For each of 18 zinc vacancies in crystals that contain sulfur, the table gives the outward shift of the neighbours and maximum shift of a host atom as calculated with Stillinger-Weber in LAMMPS 22 Jul 2025.

| crystal | crystal structure | defect | mean outward shift of neighbours (Å) | max. shift of a host atom (Å) |
|---|---|---|---|---|
| Zn3SeS2 | R3m | Zn vacancy (site 1 of 6), cell of 35 atoms | 0.0 | 0.04 |
| Zn5Se2S3 | R3m | Zn vacancy (site 4 of 5), cell of 29 atoms | 0.1 | 0.09 |
| Zn4CdSeS4 | R3m | Zn vacancy (site 1 of 4), cell of 29 atoms | 0.1 | 0.11 |
| Zn2SeS | P3m1 | Zn vacancy (site 4 of 6), cell of 47 atoms | 0.1 | 0.12 |
| Zn3Cd3SeS5 | P3m1 | Zn vacancy (next to 3 S and 1 Se), cell of 35 atoms | 0.1 | 0.13 |
| Zn4TeSeS2 | Pm | Zn vacancy (site 2 of 4), cell of 31 atoms | 0.0 | 0.16 |
| Zn4Cd4Te7S | Cm | Zn vacancy (site 2 of 4), cell of 31 atoms | 0.0 | 0.31 |
| ZnS | R3m | Zn vacancy (site 1 of 3), cell of 23 atoms | −0.3 | 0.34 |
| Zn3HgS4 | Pm | Zn vacancy (site 3 of 3), +2% biaxial strain in the (010) plane, cell of 31 atoms | −0.3 | 0.35 |
| Zn6Te3Se2S | Pm | Zn vacancy (site 3 of 6), cell of 23 atoms | −0.2 | 0.36 |
| ZnCd3Se3S | R3m | Zn vacancy, cell of 31 atoms | −0.2 | 0.37 |
| Zn5Se4S | R3m | Zn vacancy (site 5 of 5), cell of 29 atoms | −0.4 | 0.38 |
| Zn3Se2S | P6_3mc | Zn vacancy (next to 4 Se), cell of 35 atoms | −0.4 | 0.38 |
| Zn6Te5S | P-4m2 | Zn vacancy (site 2 of 3), cell of 23 atoms | −0.4 | 0.39 |
| Zn4Hg2SeS5 | R3m | Zn vacancy (site 1 of 4), cell of 35 atoms | −0.4 | 0.61 |
| Zn3CdSeS3 | P3m1 | Zn vacancy (next to 4 S), +3% biaxial strain in the (0001) plane, cell of 31 atoms | −0.2 | 0.66 |
| ZnHgS2 | P3m1 | Zn vacancy (site 2 of 3), cell of 35 atoms | −0.2 | 0.67 |
| CdZnS2 | P3m1 | Zn vacancy (site 2 of 2), cell of 31 atoms | −0.2 | 0.67 |

On the whole, a larger outward shift of the neighbours goes with a smaller maximum shift of a host atom. The tendency does not hold for the Zn vacancy in ZnHgS2 and the Zn vacancy in Zn5Se4S. Here the crystal with the larger outward shift of the neighbours, the Zn vacancy in ZnHgS2 (−0.2 Å against −0.4 Å), has the larger maximum shift of a host atom (0.67 Å against 0.38 Å).